The Fermi velocity and degree of spin polarisation near the Fermi level of crystals that contain cobalt

None of the values in this table are measured. The Fermi velocity and degree of spin polarisation near the Fermi level of these 10 crystals that contain cobalt come from PW91 calculations carried out in FLEUR MaX-R8.1. The crystal structures were relaxed beforehand with a different method, PBEsol.

```json
[
  {"crystal": "Fe3Co (P4/mmm)", "mean Fermi velocity (×10⁵ m/s)": 3.116, "degree of spin polarisation (%)": 9},
  {"crystal": "FeCo (Cmme)", "mean Fermi velocity (×10⁵ m/s)": 2.836, "degree of spin polarisation (%)": 54},
  {"crystal": "MnCoNi2 (Pmmm)", "mean Fermi velocity (×10⁵ m/s)": 2.251, "degree of spin polarisation (%)": 6},
  {"crystal": "ZnCo2Sn (P4/mmm)", "mean Fermi velocity (×10⁵ m/s)": 2.955, "degree of spin polarisation (%)": 18},
  {"crystal": "CoMo (WC type)", "mean Fermi velocity (×10⁵ m/s)": 3.631, "degree of spin polarisation (%)": 13},
  {"crystal": "TiCo3 (Cu3Au type)", "mean Fermi velocity (×10⁵ m/s)": 2.315, "degree of spin polarisation (%)": 40},
  {"crystal": "MnCo3 (P4/mmm)", "mean Fermi velocity (×10⁵ m/s)": 2.024, "degree of spin polarisation (%)": 26},
  {"crystal": "Co2NiPt (Cmmm)", "mean Fermi velocity (×10⁵ m/s)": 3.290, "degree of spin polarisation (%)": 67},
  {"crystal": "CoCu3 (Cu3Au type)", "mean Fermi velocity (×10⁵ m/s)": 2.302, "degree of spin polarisation (%)": 69},
  {"crystal": "Fe2CoNi (I4/mmm)", "mean Fermi velocity (×10⁵ m/s)": 2.683, "degree of spin polarisation (%)": 29}
]
```

The degree of spin polarisation near the Fermi level and the Fermi velocity of these crystals do not follow each other in any clear way. Of all the crystals listed, CoCu3 has the highest degree of spin polarisation near the Fermi level (69 %) and MnCoNi2 the lowest (6 %).